### Computed densities of states near the Fermi level for crystals that contain selenium

The table lists the densities of states near the Fermi level of 6 crystals that contain selenium, calculated with PBEsol in GPAW 26.7.0. All calculations start from structures previously relaxed with PBE. The mean atomic mass follows directly from the composition and is not a calculated quantity.

```
crystal            DOS within 0.2 eV of the Fermi level (states/eV per atom)  mean atomic mass (u)
Cu3SeC (Amm2)                                                           0.50                 56.32
Ni3Se2 (R32)                                                            0.44                 66.80
InSbSe3 (Immm)                                                          0.35                 94.70
TiTaTe2Se2 (Pm)                                                         0.54                106.99
HfWSe5 (I4mm)                                                           0.59                108.17
OsMoTe2Se2 (P2/m)                                                       0.55                116.55
```

A higher density of states near the Fermi level mostly goes with a higher mean atomic mass. The trend does not hold for Cu3SeC compared with InSbSe3. With a density of states near the Fermi level of 0.50 states/eV per atom against 0.35 states/eV per atom, Cu3SeC still has the lower mean atomic mass, 56.32 u against 94.70 u. The density of states near the Fermi level ranges from 0.35 states/eV per atom for InSbSe3 to 0.59 states/eV per atom for HfWSe5.